**Calculated formation energy, Poisson's ratio and shear modulus of crystals of two elements**

Listed are 14 crystals of two elements with their formation energy, Poisson's ratio and shear modulus, as calculated by PBE+D3(BJ) in CP2K 2026.2.

| crystal | structure | formation energy (eV/atom) | Poisson's ratio | shear modulus (GPa) |
|---|---|---|---|---|
| BaCl2 | fluorite | -2.7900 | 0.32 | 12 |
| BaCl2 | CdI2 type | -2.6355 | 0.33 | 6 |
| BaO | rock salt | -2.6091 | 0.25 | 42 |
| SnO2 | rutile | -1.5518 | 0.30 | 76 |
| AlN | NiAs type | -1.2751 | 0.19 | 196 |
| BiBr3 | C2/m | -0.9820 | 0.28 | 6 |
| SbBr3 | C2/m | -0.8585 | 0.28 | 6 |
| AlAs | zinc blende | -0.4353 | 0.26 | 41 |
| InP | wurtzite | -0.1957 | 0.29 | 30 |
| Li3Ag | P6_3/mmc | -0.1478 | 0.28 | 16 |
| Tl2Te5 | I4/m | -0.0946 | 0.23 | 14 |
| InSb | wurtzite | -0.0458 | 0.30 | 19 |
| InSn | NiAs type | 0.0748 | 0.41 | 8 |
| Ag2Hg | P6/mmm | 0.0889 | 0.42 | 15 |

The formation energy and the Poisson's ratio do not appear to be related in any clear way here. If the table is divided, the 3 crystals that contain barium give a mean formation energy of -2.6782 eV/atom, and the others give -0.4930 eV/atom.